We calculated the formation energy, volume per atom and net spin moment per atom outside the frozen 4f shells of 8 crystals of space group Imm2 with PBE, using VASP 6.6.1, and list them in the table. Only the mean atomic mass is not a calculated result. It is obtained from the formula.

```
crystal     mean atomic mass (u)  formation energy (eV/atom)  volume per atom (Å³)  net moment per atom, without frozen 4f (μB)
SmTiVFe10                     62                      -0.070                 13.25                                          1.3
SmAl7NiCu4                    50                      -0.381                 15.01                                          0.0
HoTiFe11                      64                      -0.084                 12.94                                          1.6
ErTiFe8Co3                    65                      -0.111                 12.76                                          1.5
TmMn5Ga7                      72                      -0.228                 14.89                                          0.7
NdGa7Fe5                      70                      -0.275                 14.92                                          0.7
DyAl7Fe5                      49                      -0.397                 14.42                                          0.6
TbMn11Cr                      63                       0.022                 12.36                                          0.2
```

At 0.022 eV/atom, the formation energy of TbMn11Cr is the highest in the table. At the other end stands DyAl7Fe5, whose formation energy of -0.397 eV/atom is the lowest. On the whole, the formation energy is lower where the volume per atom is larger, although the rule is not strict. One exception is SmTiVFe10, which has a larger volume per atom than ErTiFe8Co3 (13.25 Å³ against 12.76 Å³) but a higher formation energy (-0.070 eV/atom against -0.111 eV/atom). Another counterexample follows from comparing NdGa7Fe5 with DyAl7Fe5. Although the volume per atom of NdGa7Fe5 is larger (14.92 Å³ against 14.42 Å³), the formation energy of NdGa7Fe5 is higher, with -0.275 eV/atom compared with -0.397 eV/atom for DyAl7Fe5. A mean formation energy of -0.088 eV/atom belongs to the 3 crystals that contain titanium, and one of -0.252 eV/atom to all the others.